The table below gives the mean nearest-neighbour distance and ionisation energy of 10 sheets that contain sulfur, which I calculated with r2SCAN+rVV10 in the unnamed code.

| crystal | form | mean nearest-neighbour distance (Å) | ionisation energy (eV) |
|---|---|---|---|
| Sn3Se3S | single layer | 2.6423 | 5.05 |
| SnS | 3 layers | 2.6095 | 4.57 |
| In2SeS | single layer | 2.5532 | 6.44 |
| HfS2 | 4 layers | 2.5423 | 6.67 |
| ZrTiSnS6 | single layer | 2.4718 | 6.76 |
| TiSnS4 | single layer | 2.4717 | 6.73 |
| WS2 | parallel, S over S | 2.4062 | 5.73 |
| MoS2 | 3 layers | 2.4034 | 5.60 |
| WMoS4 | single layer | 2.4015 | 6.07 |
| AgBP2S6 | 2 layers | 2.0389 | 5.90 |

The mean nearest-neighbour distance is largest for Sn3Se3S and smallest for AgBP2S6. Sorting by ionisation energy does not bring the mean nearest-neighbour distance into any clear order.